Table of Poisson's ratio and maximum zone-centre phonon frequency without LO shift for crystals that contain silver

This table covers 13 crystals that contain silver. Listed are Poisson's ratio and maximum zone-centre phonon frequency without LO shift, calculated at the PBEsol level with VASP.

| crystal | structure | Poisson's ratio | max. phonon at Γ, no LO shift (cm⁻¹) |
|---|---|---|---|
| Cs2InAgBr6 | Fm-3m | 0.33 | 169.49 |
| Cs2AgAsBr6 | Fm-3m | 0.32 | 172.36 |
| ScGaAg2 | Heusler | 0.41 | 219.07 |
| CoAg | NiAs type | 0.34 | 232.73 |
| MgAlAg2 | Heusler | 0.33 | 252.12 |
| AlCuAgPt | Pmmm | 0.37 | 255.78 |
| Al3Ag | Cmmm | 0.35 | 328.10 |
| Ag2HgSiTe4 | I-42m | 0.36 | 340.55 |
| AlAgS2 | R-3m | 0.37 | 464.96 |
| BeAg2SnS4 | I-42m | 0.36 | 555.92 |
| InAgO2 | R-3m | 0.38 | 600.65 |
| CaAg2GeO4 | I-42m | 0.46 | 706.56 |
| AgNO3 | R-3c | 0.40 | 1307.01 |

Poisson's ratio is highest for CaAg2GeO4 (0.46) and lowest for Cs2AgAsBr6 (0.32). Crystals with a higher Poisson's ratio mostly have a higher maximum zone-centre phonon frequency without LO shift as well. An exception: ScGaAg2 has a Poisson's ratio of 0.41 against 0.36 for BeAg2SnS4, so the higher value, but a maximum zone-centre phonon frequency without LO shift of 219.07 cm⁻¹ against 555.92 cm⁻¹, which is lower. The 3 crystals that contain oxygen have a mean Poisson's ratio of 0.41. The others average 0.35.